Entries: 8 films with (100) faces. Columns: minimum direct gap and electron affinity, as calculated with PBE in SIESTA. Before these runs, all structures were relaxed using PBEsol.

| crystal | crystal structure | film | minimum direct gap (eV) | electron affinity (eV) |
|---|---|---|---|---|
| WO3(100) | P4/ncc | 5.3 Å | 2.6 | 5.7 |
| MgHg2Te2S(100) | Imm2 | 8.9 Å | 0.9 | 4.2 |
| Si5C(100) | I-4m2 | 7.1 Å, H-capped | 0.2 | 3.9 |
| YNbO4(100) | P2_1 | 10.2 Å | 2.8 | 3.8 |
| Mg2SiSnN4(100) | I-4 | 4.7 Å | 1.0 | 3.3 |
| Sc2O3(100) | C2/m | 10.8 Å | 3.5 | 2.3 |
| NaScZn4N4(100) | P2/m | 5.8 Å | 1.1 | 2.2 |
| La4H3N3(100) | P2/m | 6.0 Å | 1.9 | 2.0 |

The minimum direct gap ranges from 0.2 eV for Si5C(100) to 3.5 eV for Sc2O3(100). No clear link between the electron affinity and the minimum direct gap is visible here. Of the entries, 3 contain oxygen. Their minimum direct gap averages 3.0 eV, that of the others 1.0 eV.